Calculated values of the distance to the site's neighbours and change in volume per atom are given below for 12 arsenic-doped crystals that contain silicon. They were obtained with PBEsol, using the unnamed code.

```
crystal     crystal structure                      defect  mean distance to neighbours (Å)  change in volume (%)
NbPt2Si3               Pmc2_1  As-doped, cell of 24 atoms                           2.6585                  0.78
Co3RuSi4                   R3  As-doped, cell of 32 atoms                           2.6157                  0.74
CoSi2                fluorite  As-doped, cell of 24 atoms                           2.5503                  4.45
PtIrSi2                P2_1/m  As-doped, cell of 32 atoms                           2.5307                  0.75
Cr3Si                   Pm-3n  As-doped, cell of 32 atoms                           2.5194                  0.46
Si6Ge3Sn2C                 P1  As-doped, cell of 48 atoms                           2.4981                  0.05
Co3Si                P6_3/mmc  As-doped, cell of 24 atoms                           2.4537                  0.93
Si11Pb                   P3m1  As-doped, cell of 48 atoms                           2.4476                  0.09
SmMn2Si2               I4/mmm  As-doped, cell of 25 atoms                           2.4340                  0.25
Si2GeC                   P3m1  As-doped, cell of 36 atoms                           2.3240                  0.11
CdAg2SiS4              Pmn2_1  As-doped, cell of 32 atoms                           2.3089                  0.65
Si3C                       Pm  As-doped, cell of 24 atoms                           2.2201                  3.19
```

At one end of the range lies As-doped CoSi2, with a change in volume per atom of 4.45 %, and at the other end lies As-doped Si6Ge3Sn2C, with a change in volume per atom of 0.05 %. Within this set of crystals, the distance to the site's neighbours shows no evident dependence on the change in volume per atom. Of the crystals listed, 3 contain cobalt. Their mean change in volume per atom is 2.04 %, against 0.70 % for the others.